Crystals that contain magnesium: maximum zone-centre phonon frequency without LO shift and transverse speed of sound

The data cover 9 crystals that contain magnesium. For each one the table gives the maximum zone-centre phonon frequency without LO shift and transverse speed of sound. We calculated them with PBEsol, using VASP 6.6.1.

\begin{tabular}{lrr}
\hline
crystal & max. phonon at Γ, no LO shift (cm⁻¹) & transverse speed of sound (km/s) \\
\hline
MgZnW2O8 (P2) & 891.1 & 2.91 \\
Mg3Zn2Se5 (Immm) & 267.6 & 2.72 \\
Mg6TeSO12 (R-3) & 799.0 & 4.29 \\
Mg5HgO6 (P4/mmm) & 647.1 & 3.60 \\
Mg2Sb (I4/mmm) & 260.9 & 1.95 \\
MgZnSn (half-Heusler) & 199.5 & 2.16 \\
Mg3Ag2S4 (P-43m) & 329.5 & 2.19 \\
MgCu2 (cubic Laves) & 314.1 & 2.86 \\
MgSc (CsCl type) & 265.3 & 3.37 \\
\hline
\end{tabular}

Mg6TeSO12 has the highest transverse speed of sound in the table, 4.29 km/s. Mg2Sb has the lowest transverse speed of sound, 1.95 km/s. As a rule of thumb, a higher transverse speed of sound comes with a higher maximum zone-centre phonon frequency without LO shift in this table. Some crystals do not follow it. MgSc is an exception. Its transverse speed of sound is higher than that of Mg3Ag2S4 (3.37 km/s against 2.19 km/s). Yet its maximum zone-centre phonon frequency without LO shift is lower: 265.3 cm⁻¹ against 329.5 cm⁻¹. Of the crystals listed, 3 contain oxygen. On average their transverse speed of sound is 3.60 km/s. The other crystals average 2.54 km/s.